Listed here are 18 crystals that contain niobium together with their mean nearest-neighbour distance and formation energy, each calculated with PBE in GPAW. These results do not indicate whether every crystal listed can be prepared, and some are purely hypothetical.

| crystal | structure | mean nearest-neighbour distance (Å) | formation energy (eV/atom) |
|---|---|---|---|
| LaLuNb2O8 | I-4 | 1.961 | -3.133 |
| Ca2ScNbO6 | I4/m | 2.091 | -3.095 |
| Sr2ZrNbO6 | C2/m | 2.149 | -3.047 |
| NbRu3O8 | Cmmm | 1.965 | -1.453 |
| Cs4NbGaBr12 | R-3m | 2.808 | -1.417 |
| Ta3NbN4 | Pmm2 | 2.232 | -1.144 |
| K2TaNbS6 | Fm-3m | 2.633 | -0.994 |
| Li2NbVS6 | R3 | 2.304 | -0.850 |
| Ta4NbVC2N4 | P3m1 | 2.205 | -0.834 |
| TaNbMo2P4 | P3m1 | 2.494 | -0.824 |
| Nb2MoCN2 | P3m1 | 2.204 | -0.780 |
| Ta2NbC3 | C2/c | 2.231 | -0.654 |
| TaNb2P3 | I4/mmm | 2.505 | -0.590 |
| Ti6TaNbSi8 | Fmmm | 2.602 | -0.466 |
| TiNbAl2 | I4/mmm | 2.818 | -0.385 |
| NbNiSi | P4_222 | 2.440 | -0.086 |
| NbAl12 | Im-3 | 2.777 | -0.084 |
| NbCu | P4/mmm | 2.760 | 0.076 |

The mean nearest-neighbour distance ranges from 1.961 Å for LaLuNb2O8 to 2.818 Å for TiNbAl2. On the whole, the formation energy is higher where the mean nearest-neighbour distance is larger, though the tendency is not strict. Cs4NbGaBr12 and Ta2NbC3 run against this tendency. Cs4NbGaBr12 has the larger mean nearest-neighbour distance of the two (2.808 Å against 2.231 Å), yet its formation energy is lower (-1.417 eV/atom against -0.654 eV/atom). With values of 1.961 Å and 1.965 Å, LaLuNb2O8 and NbRu3O8 hardly differ in mean nearest-neighbour distance. Their formation energy, however, is -3.133 eV/atom and -1.453 eV/atom respectively.